### Transverse speed of sound and longitudinal speed of sound, computed for crystals of space group Cmmm that contain oxygen

We calculated transverse speed of sound and longitudinal speed of sound for 12 crystals of space group Cmmm that contain oxygen with MACE-MPA-0, using MACE, and put the results in the table below.

```json
[
  {"crystal": "Bi4TeSeO4", "transverse speed of sound (km/s)": 1.602, "longitudinal speed of sound (km/s)": 3.566},
  {"crystal": "CaZr2PbO6", "transverse speed of sound (km/s)": 3.505, "longitudinal speed of sound (km/s)": 6.386},
  {"crystal": "GeSnO4", "transverse speed of sound (km/s)": 4.032, "longitudinal speed of sound (km/s)": 7.182},
  {"crystal": "Ca3ZnO4", "transverse speed of sound (km/s)": 3.501, "longitudinal speed of sound (km/s)": 6.660},
  {"crystal": "TaNbO4", "transverse speed of sound (km/s)": 3.001, "longitudinal speed of sound (km/s)": 6.442},
  {"crystal": "GeSn3O8", "transverse speed of sound (km/s)": 3.792, "longitudinal speed of sound (km/s)": 6.856},
  {"crystal": "Ru3O8", "transverse speed of sound (km/s)": 4.125, "longitudinal speed of sound (km/s)": 7.894},
  {"crystal": "ErNbO4", "transverse speed of sound (km/s)": 3.402, "longitudinal speed of sound (km/s)": 6.333},
  {"crystal": "NbAlO4", "transverse speed of sound (km/s)": 4.563, "longitudinal speed of sound (km/s)": 8.326},
  {"crystal": "Re2MoO9", "transverse speed of sound (km/s)": 4.115, "longitudinal speed of sound (km/s)": 7.196},
  {"crystal": "TiTa2NbO8", "transverse speed of sound (km/s)": 3.331, "longitudinal speed of sound (km/s)": 6.803},
  {"crystal": "Ba2SrSn3O9", "transverse speed of sound (km/s)": 3.529, "longitudinal speed of sound (km/s)": 6.072}
]
```

NbAlO4 has the highest transverse speed of sound here, 4.563 km/s. At the other end is Bi4TeSeO4, with 1.602 km/s. Roughly speaking, crystals with a higher longitudinal speed of sound tend to have a higher transverse speed of sound too. One exception is TiTa2NbO8 against Ba2SrSn3O9: TiTa2NbO8 has the higher longitudinal speed of sound (6.803 km/s versus 6.072 km/s), but its transverse speed of sound is lower, 3.331 km/s versus 3.529 km/s.

These calculations don't show which of the crystals can be made. A few of them are known only on paper.